# Crystals of space group Pmm2 compared by density and mean nearest-neighbour distance

For 9 crystals of space group Pmm2 we calculated the density and mean nearest-neighbour distance with MEAM, running LAMMPS, and the results are summarised below.

| crystal | density (g/cm³) | mean nearest-neighbour distance (Å) |
|---|---|---|
| Co7Ni | 8.86 | 2.49 |
| CoCu | 8.74 | 2.51 |
| FeCoNi2 | 8.58 | 2.50 |
| FeCo3 | 8.57 | 2.49 |
| MnFeCoNi5 | 8.53 | 2.51 |
| MnFeNi6 | 8.50 | 2.48 |
| Fe2Co3Ni | 8.47 | 2.49 |
| MnFe3CoNi3 | 8.27 | 2.43 |
| SiC | 3.15 | 1.80 |

On the whole, the density is higher where the mean nearest-neighbour distance is larger. One exception is MnFeCoNi5, whose mean nearest-neighbour distance of 2.51 Å is larger than the 2.49 Å of Co7Ni, whilst its density, 8.53 g/cm³, is lower than 8.86 g/cm³.